## Crystals that contain sodium, computed band gap, density and mean nearest-neighbour distance

Calculations with WC in GPAW gave band gap, density and mean nearest-neighbour distance for 10 crystals that contain sodium. The results are listed below.

\begin{tabular}{lrrrr}
\hline
crystal & structure & band gap (eV) & density (g/cm³) & mean nearest-neighbour distance (Å) \\
\hline
NaNbO3 & P4mm & 1.719 & 4.41 & 2.024 \\
Na2TaNbO6 & R3 & 2.698 & 5.79 & 2.013 \\
NaGaSe2 & R-3m & 0.489 & 4.84 & 2.705 \\
NaGa2AgTe4 & I-4 & 0.696 & 5.11 & 2.688 \\
Na3In & Fm-3m & 0.000 & 2.65 & 3.346 \\
NaZn2TlF6 & Pmm2 & 3.689 & 5.88 & 2.143 \\
NaZnN & half-Heusler & 0.000 & 4.63 & 2.284 \\
NaBi2 & cubic Laves & 0.000 & 7.25 & 3.482 \\
Na2Mg3P2S & P4/mmm & 0.000 & 2.34 & 2.618 \\
NaSnSb & P4/nmm & 0.000 & 4.49 & 3.061 \\
\hline
\end{tabular}

A larger mean nearest-neighbour distance mostly goes with a smaller band gap. Compare NaGaSe2 and NaZnN. For NaGaSe2, the mean nearest-neighbour distance is 2.705 Å, for NaZnN it is 2.284 Å. So the mean nearest-neighbour distance of NaGaSe2 is larger. But the band gap of NaGaSe2, 0.489 eV, is larger than that of NaZnN, 0.000 eV.

The band gaps here come from WC. Such band gaps are usually smaller than measured ones. Limitation: the calculations do not establish that each crystal can be made. Some are purely hypothetical.